Tabulated are calculated volume per atom and density (MACE-MPA-0, MACE) for 12 crystals that contain arsenic. The mean atomic mass is not a calculated result but follows from the formula.

```
crystal       structure  volume per atom (Å³)  mean atomic mass (u)  density (g/cm³)
CaAsCN              R3m                 21.42                  35.3             2.73
AlBAs2       I2_12_12_1                 18.47                  46.9             4.22
Mn2AlAs3          P-6m2                 17.28                  60.3             5.79
Ag6AsPO6             R3                 14.38                  60.7             7.00
Ga2BAs3            P3m1                 20.52                  62.5             5.06
TaMn6Al3As3       P-6m2                 14.09                  62.8             7.40
MnCoAs             Pmm2                 13.12                  62.9             7.96
Ga3SbAsP             Cm                 24.43                  72.8             4.95
Cu4SbAs            P4mm                 15.52                  75.1             8.04
AlIn2BSbAs3          Cm                 25.36                  76.7             5.03
Sr2TlAsCl2        P-6m2                 32.51                  87.6             4.47
SrPd2As2         I4/mmm                 20.34                  90.1             7.35
```

Among these crystals, Sr2TlAsCl2 shows the largest volume per atom and MnCoAs the smallest, with 32.51 Å³ and 13.12 Å³. Density and volume per atom tend to move in opposite directions across the table. The trend does not hold for AlIn2BSbAs3 and AlBAs2: with a higher density (5.03 g/cm³ against 4.22 g/cm³), AlIn2BSbAs3 has a larger volume per atom (25.36 Å³ against 18.47 Å³). Heavier atoms (76.7 u on average, against 46.9 u for AlBAs2) make AlIn2BSbAs3 the denser crystal, despite its larger volume per atom. A further exception is Cu4SbAs: its density is higher than that of TaMn6Al3As3 (8.04 g/cm³ vs. 7.40 g/cm³), yet its volume per atom is larger (15.52 Å³ vs. 14.09 Å³). Although Cu4SbAs has the larger volume per atom, it is the denser of the two. Its atoms are heavier on average, 75.1 u against 62.8 u for TaMn6Al3As3. Whether every one of these crystals can be made is not shown by these calculations. Some exist only on paper.